# Computed change in volume per atom and substitution energy of point defects in crystals that contain silver

Below are 13 point defects in crystals that contain silver. Their change in volume per atom and substitution energy come from calculations with PET-OMAD-S, run in UPET.

```
crystal,crystal structure,defect,change in volume (%),substitution energy (eV)
AlAgO2,P6_3/mmc,"Pb-doped, cell of 32 atoms",2.21,0.378
LiGaAg2,Heusler,"Si-doped, cell of 32 atoms",-0.53,0.335
K2Ag8Te3Se3,Pmm2,"Ba-doped, cell of 32 atoms",-0.33,-2.113
ZrCu4Ag,F-43m,"Ta-doped, cell of 24 atoms",-1.20,1.448
Cs2YAgCl6,Fm-3m,"Cu-doped, cell of 40 atoms",-0.08,0.314
Ag3AuPb3Sb,Pmm2,"Bi-doped, cell of 32 atoms",0.26,-0.050
Ag3Bi,Cu3Au type,"Pb-doped, cell of 32 atoms",-0.13,0.124
InAgO2,R-3m,"Pb-doped, cell of 28 atoms",2.26,2.058
Ag2GeS3,Cmc2_1,"Se-doped, cell of 48 atoms",0.56,0.205
Ag,hcp,"Mg-doped, cell of 36 atoms",0.19,-0.660
Ag3AsSe4,I-42m,"Cd-doped, cell of 32 atoms",0.95,-0.840
In2Ag9Sn,P2/m,"Mg-doped, cell of 24 atoms",0.47,-0.499
AlCu3Ag3Sn,Pm,"Zn-doped, cell of 32 atoms",0.68,-0.131
```

Put the substitution energy column next to the change in volume per atom column and no pattern appears. In this set there is no clear link between them.

Two points apply to the defects. They are neutral, and their energies are for exchange of atoms with the pure elements.